For 10 films that contain nickel, the table gives the density of states near the Fermi level, mean nearest-neighbour distance and work function that VASP yields at the PBE level.

```json
[
  {"crystal": "NiSi2(111)", "crystal structure": "fluorite", "film": "18.9 Å", "DOS within 0.2 eV of the Fermi level (states/eV per atom)": 0.321, "mean nearest-neighbour distance (Å)": 2.3413, "work function (eV)": 4.56},
  {"crystal": "NiPdSi2(010)", "crystal structure": "–", "film": "11 Å, Si at the surface", "DOS within 0.2 eV of the Fermi level (states/eV per atom)": 0.366, "mean nearest-neighbour distance (Å)": 2.3444, "work function (eV)": 4.69},
  {"crystal": "NiGe(010)", "crystal structure": "–", "film": "10 Å, Ni at the surface", "DOS within 0.2 eV of the Fermi level (states/eV per atom)": 0.414, "mean nearest-neighbour distance (Å)": 2.3821, "work function (eV)": 4.56},
  {"crystal": "Ga2Ni7S6(10-11)", "crystal structure": "–", "film": "12 Å, Ga at the surface", "DOS within 0.2 eV of the Fermi level (states/eV per atom)": 0.466, "mean nearest-neighbour distance (Å)": 2.2978, "work function (eV)": 4.14},
  {"crystal": "Al2Ni7S6(10-11)", "crystal structure": "–", "film": "12 Å, Al at the surface", "DOS within 0.2 eV of the Fermi level (states/eV per atom)": 0.543, "mean nearest-neighbour distance (Å)": 2.2379, "work function (eV)": 5.15},
  {"crystal": "NiPtGe2(010)", "crystal structure": "P2_1/m", "film": "5.5 Å", "DOS within 0.2 eV of the Fermi level (states/eV per atom)": 0.558, "mean nearest-neighbour distance (Å)": 2.3854, "work function (eV)": 4.62},
  {"crystal": "Ni3CuSiSn(001)", "crystal structure": "–", "film": "13 Å, Si at the surface", "DOS within 0.2 eV of the Fermi level (states/eV per atom)": 0.583, "mean nearest-neighbour distance (Å)": 2.4459, "work function (eV)": 4.43},
  {"crystal": "NiTe2(11-20)", "crystal structure": "CdI2 type", "film": "7.7 Å", "DOS within 0.2 eV of the Fermi level (states/eV per atom)": 0.633, "mean nearest-neighbour distance (Å)": 2.5027, "work function (eV)": 4.64},
  {"crystal": "AlNi(10-10)", "crystal structure": "R-3m", "film": "5.5 Å", "DOS within 0.2 eV of the Fermi level (states/eV per atom)": 0.752, "mean nearest-neighbour distance (Å)": 2.4180, "work function (eV)": 4.35},
  {"crystal": "ZrNi(001)", "crystal structure": "–", "film": "8 Å, Ni at the surface", "DOS within 0.2 eV of the Fermi level (states/eV per atom)": 0.966, "mean nearest-neighbour distance (Å)": 2.5759, "work function (eV)": 3.89}
]
```

Where the mean nearest-neighbour distance is larger, the density of states near the Fermi level is usually higher too. An exception is NiPdSi2(010), whose mean nearest-neighbour distance of 2.3444 Å is larger than that of Al2Ni7S6(10-11) (2.2379 Å), while its density of states near the Fermi level, 0.366 states/eV per atom, is lower than that of Al2Ni7S6(10-11), 0.543 states/eV per atom. Averaged over the 3 crystals that contain silicon, the density of states near the Fermi level comes to 0.423 states/eV per atom, against 0.619 states/eV per atom for the rest. The density of states near the Fermi level reaches its maximum for ZrNi(001) (0.966 states/eV per atom) and its minimum for NiSi2(111) (0.321 states/eV per atom).